The volume per atom and density shown here for 12 crystals that contain scandium were not measured but calculated, with PBE as implemented in VASP. The mean atomic mass required no calculation of the crystal and was obtained from the formula alone.

\begin{tabular}{lrrr}
\hline
crystal & volume per atom (Å³) & mean atomic mass (u) & density (g/cm³) \\
\hline
ScAl3N4 (P3m1) & 11.1 & 22.7 & 3.390 \\
ScAl7N8 (Fmm2) & 10.4 & 21.6 & 3.452 \\
ScSnSe3 (cubic perovskite) & 27.6 & 80.1 & 4.822 \\
Sc3W (P6\_3/mmc) & 20.7 & 79.7 & 6.392 \\
ScTeI4 (Cmmm) & 47.3 & 113.4 & 3.979 \\
CaMgSc3 (cubic perovskite) & 31.3 & 39.9 & 2.112 \\
NaSc (CsCl type) & 27.9 & 34.0 & 2.023 \\
ScAl2 (CdI2 type) & 19.3 & 33.0 & 2.838 \\
BaSc4 (Pm-3m) & 33.4 & 63.4 & 3.157 \\
Sc2Si3 (P-3m1) & 19.3 & 34.8 & 2.995 \\
ScAs6 (Cmmm) & 21.2 & 70.6 & 5.541 \\
Li3Sc (P6\_3/mmc) & 20.7 & 16.4 & 1.320 \\
\hline
\end{tabular}

On the whole, the volume per atom increased with the mean atomic mass, so that crystals with a higher mean atomic mass mostly had a larger volume per atom. An exception to this tendency was Sc3W: its mean atomic mass was higher than that of NaSc (79.7 u against 34.0 u), yet its volume per atom was smaller (20.7 Å³ against 27.9 Å³). The volume per atom ranged from 10.4 Å³ for ScAl7N8 to 47.3 Å³ for ScTeI4.